Table of mean nearest-neighbour distance, ionisation energy and band gap for single layers that contain oxygen

Here you find 7 single layers that contain oxygen. For each of them, the mean nearest-neighbour distance, ionisation energy and band gap were calculated with PBEsol in GPAW, and the table shows the results.

| crystal | mean nearest-neighbour distance (Å) | ionisation energy (eV) | band gap (eV) |
|---|---|---|---|
| SnSO4 | 1.6023 | 8.01 | 4.399 |
| CdMoSO6 | 1.7436 | 8.75 | 3.216 |
| Sn3Se2S2O2 | 2.3339 | 6.28 | 1.591 |
| CdSbO3 | 2.0033 | 6.16 | 0.259 |
| CdMoSeO6 | 1.8039 | 8.42 | 3.345 |
| CdAsO3 | 1.8593 | 7.30 | 1.129 |
| CdMoTeO6 | 1.8590 | 7.99 | 3.227 |

The highest ionisation energy in the table belongs to CdMoSO6 and the lowest ionisation energy to CdSbO3. As a tendency, a crystal with a higher ionisation energy has a smaller mean nearest-neighbour distance. Not every pair fits. Take CdMoSO6 (ionisation energy 8.75 eV, mean nearest-neighbour distance 1.7436 Å) and SnSO4 (ionisation energy 8.01 eV, mean nearest-neighbour distance 1.6023 Å): CdMoSO6 has the higher ionisation energy, yet its mean nearest-neighbour distance is larger.